I calculated the band gap and effective electron mass for 12 crystals that contain gallium with optB88-vdW, using SIESTA, and put the results in the table below. The structures themselves come from an earlier relaxation with PBEsol, not with the method used here. The mean atomic mass isn't a calculated result. It follows directly from the formula. Whether each of these crystals can actually be made isn't something these calculations reveal, and some of them exist only on paper.

| crystal | structure | band gap (eV) | mean atomic mass (u) | electron mass (mₑ) |
|---|---|---|---|---|
| Ga4As3P | R3m | 0.654 | 66.8 | 0.045 |
| Al3Ga3As4P2 | P3m1 | 1.098 | 54.3 | 0.102 |
| AlGa2In2P5 | Imm2 | 1.346 | 55.1 | 0.146 |
| GaIn3O6 | Pm | 0.876 | 51.0 | 0.155 |
| Y3Ga2InN6 | P3m1 | 0.983 | 50.4 | 0.194 |
| MgGa3InCdO8 | R3m | 1.974 | 42.0 | 0.227 |
| Ga2O3 | C2/m | 2.200 | 37.5 | 0.233 |
| Ba4AlGa3Si4H4 | P3m1 | 0.505 | 56.4 | 0.288 |
| Al2GaN3 | P3m1 | 3.137 | 27.6 | 0.291 |
| Sr6GaAs5 | P6_3/mcm | 0.949 | 80.8 | 0.298 |
| AlGaAsP | Pm | 1.312 | 50.7 | 0.307 |
| Ga3InCu4O8 | P-3m1 | 0.662 | 44.1 | 0.493 |

At the top end for band gap is Al2GaN3 with 3.137 eV. At the bottom is Ba4AlGa3Si4H4 with 0.505 eV. The mean atomic mass and the band gap tend to move in opposite directions here. Where the mean atomic mass is higher, the band gap is usually smaller. A case that breaks the pattern is AlGa2In2P5. Its mean atomic mass is higher than that of Ga3InCu4O8 (55.1 u vs. 44.1 u), and still its band gap is larger, 1.346 eV against 0.662 eV for Ga3InCu4O8.